## Computed mean nearest-neighbour distance and density of crystals that contain tellurium

For 7 crystals that contain tellurium, the mean nearest-neighbour distance and density were calculated at the MACE-MPA-0 level in MACE. The results are tabulated below.

```json
[
  {"crystal": "LaTe", "structure": "rock salt", "mean nearest-neighbour distance (Å)": 3.24, "density (g/cm³)": 6.5},
  {"crystal": "La2Te2BrCl", "structure": "P2_1/c", "mean nearest-neighbour distance (Å)": 3.14, "density (g/cm³)": 6.1},
  {"crystal": "Cd2TeSe", "structure": "R-3m", "mean nearest-neighbour distance (Å)": 2.94, "density (g/cm³)": 6.8},
  {"crystal": "Sc2Ge3Te3Se3", "structure": "C2/m", "mean nearest-neighbour distance (Å)": 2.78, "density (g/cm³)": 5.4},
  {"crystal": "AlCuTe2", "structure": "I-42d", "mean nearest-neighbour distance (Å)": 2.62, "density (g/cm³)": 5.1},
  {"crystal": "LiYTeO", "structure": "P3m1", "mean nearest-neighbour distance (Å)": 2.19, "density (g/cm³)": 4.7},
  {"crystal": "Zn4TeSeO2", "structure": "P-42m", "mean nearest-neighbour distance (Å)": 2.19, "density (g/cm³)": 5.7}
]
```

The upper end of the density range was 6.8 g/cm³, for Cd2TeSe. The lower end was 4.7 g/cm³, for LiYTeO. Crystals with a larger mean nearest-neighbour distance generally had a higher density as well. Against the tendency, AlCuTe2 shows a larger mean nearest-neighbour distance than Zn4TeSeO2 (2.62 Å vs. 2.19 Å), while its density is lower (5.1 g/cm³ vs. 5.7 g/cm³).